**Calculated net spin moments per atom of crystals that contain nitrogen**

We ran PBE calculations in Quantum ESPRESSO 7.5 for 17 crystals that contain nitrogen. The table shows the resulting net spin moments per atom. The column with mean atomic mass needs no calculation. The formula fixes it.

```
crystal             mean atomic mass (u)  net moment per atom (μB)
Sc2CrSiN4 (P-6m2)                     28                     0.408
Ti2CrCN2 (P3m1)                       31                     0.331
VN (zinc blende)                      32                     0.361
Cr4MoN5 (R-3m)                        37                     1.035
ZrCr3N4 (Cmmm)                        38                     1.044
Fe2N (Pbcn)                           42                     1.012
Ti2Nb3VN6 (Cm)                        42                     0.026
HfTi2Cr2N5 (R3m)                      45                     0.414
Cr6CoRuN2 (P4/mmm)                    50                     0.158
Ti2TaN3 (P-6m2)                       53                     0.199
Ti2WMoC2N2 (Pm)                       53                     0.205
Zr2HfCrN4 (R3m)                       59                     0.244
Mn6NiIrN2 (Fm-3m)                     61                     1.757
HfNbCrN3 (I4mm)                       61                     0.379
HfCrCN (P4/mmm)                       64                     0.571
TaCrN2 (P-6)                          65                     0.299
Hf4TiCrN6 (Cmmm)                      75                     0.257
```

Sorted by net spin moment per atom, the crystals show no clear pattern in mean atomic mass. Of all crystals here, Mn6NiIrN2 has the largest net spin moment per atom (1.757 μB) and Ti2Nb3VN6 the smallest net spin moment per atom (0.026 μB).